With optB88-vdW in CP2K 2026.2, the minimum direct gaps were calculated for 19 crystals that contain silicon. The table collects the results. The geometries come from an earlier relaxation with PBE. No calculation is needed for the mean atomic mass, which follows from the formula alone.

| crystal | structure | mean atomic mass (u) | minimum direct gap (eV) |
|---|---|---|---|
| Ti2Pt2SiGe | P-4m2 | 97.77 | 0.971 |
| ZnAg2SiSe4 | I-4 | 78.14 | 0.763 |
| SiGe4 | C2/m | 63.72 | 0.178 |
| Hf3SiO8 | C2/m | 57.63 | 2.713 |
| Si2Ge | Cm | 42.93 | 0.484 |
| SiSn3O8 | C2/m | 42.68 | 1.113 |
| ZrSiC2 | P3m1 | 35.83 | 0.811 |
| Zr3Si3N8 | Imm2 | 33.57 | 1.286 |
| Si13Ge | R3m | 31.27 | 1.442 |
| Si2SnO6 | C222 | 30.10 | 3.284 |
| Si3Ge3N8 | R3 | 29.59 | 2.959 |
| SiGeO4 | P2_1 | 27.45 | 3.857 |
| ZrSi2O6 | C222 | 27.04 | 5.208 |
| TiSiC2 | P6_3mc | 24.99 | 1.241 |
| Ti3SiO8 | C2/m | 24.97 | 1.444 |
| Si4GeC5 | R3m | 24.50 | 3.065 |
| SiC | zinc blende | 20.05 | 4.750 |
| Si3N4 | P6_3/m | 20.04 | 4.592 |
| SiO2 | P6_222 | 20.03 | 6.382 |

Of all entries, SiO2 has the largest minimum direct gap (6.382 eV) and SiGe4 the smallest (0.178 eV). On the whole, minimum direct gap and mean atomic mass move in opposite directions: where the minimum direct gap is larger, the mean atomic mass tends to be lower. Not every pair follows this. Hf3SiO8 has a larger minimum direct gap than TiSiC2, 2.713 eV against 1.241 eV, yet its mean atomic mass is higher: 57.63 u against 24.99 u. Likewise, Si2SnO6 has a larger minimum direct gap than Ti3SiO8 (3.284 eV and 1.444 eV, respectively), while its mean atomic mass is higher than that of Ti3SiO8 (30.10 u against 24.97 u).